# Crystals of space group Pm-3m: calculated volume per atom, Poisson's ratio, shear modulus and Debye temperature

Using SevenNet with SevenNet-0, the volume per atom, Poisson's ratio, shear modulus and Debye temperature were calculated for 10 crystals of space group Pm-3m, and the table below presents them side by side.

| crystal | volume per atom (Å³) | Poisson's ratio | shear modulus (GPa) | elastic Debye temperature (K) |
|---|---|---|---|---|
| Sn3PbS4 | 25.473 | 0.33 | 20.2 | 215.09 |
| SnPb3S4 | 26.522 | 0.31 | 22.2 | 201.74 |
| Ca3MgSe4 | 25.136 | 0.27 | 26.3 | 297.80 |
| Sn4AsP3 | 22.385 | 0.26 | 36.5 | 290.52 |
| Ca3GeN | 22.566 | 0.22 | 38.3 | 413.09 |
| TaMo3C4 | 10.703 | 0.42 | 50.1 | 342.94 |
| Cr3GaN | 11.207 | 0.39 | 51.8 | 406.19 |
| AlCo3C | 10.314 | 0.34 | 80.9 | 524.14 |
| YGa3N4 | 11.419 | 0.28 | 102.0 | 586.71 |
| Zr3VC4 | 12.347 | 0.26 | 143.7 | 685.34 |

As a tendency, the crystals whose volume per atom is larger show a lower shear modulus, even if a few do not fit. Zr3VC4 and TaMo3C4 run against this tendency. Zr3VC4 has the larger volume per atom (12.347 Å³ against 10.703 Å³), while its shear modulus of 143.7 GPa is higher than the 50.1 GPa of TaMo3C4.

The two ends of the table in volume per atom are SnPb3S4, with 26.522 Å³, and AlCo3C, with 10.314 Å³, the former having the largest volume per atom and the latter the smallest volume per atom. Although Cr3GaN and YGa3N4 hardly differ in volume per atom (11.207 Å³ and 11.419 Å³), they are clearly apart in shear modulus, the values being 51.8 GPa for Cr3GaN and 102.0 GPa for YGa3N4. Among the crystals in the table, 3 contain tin. Their mean volume per atom is 24.793 Å³, whereas the mean for the others is 14.813 Å³.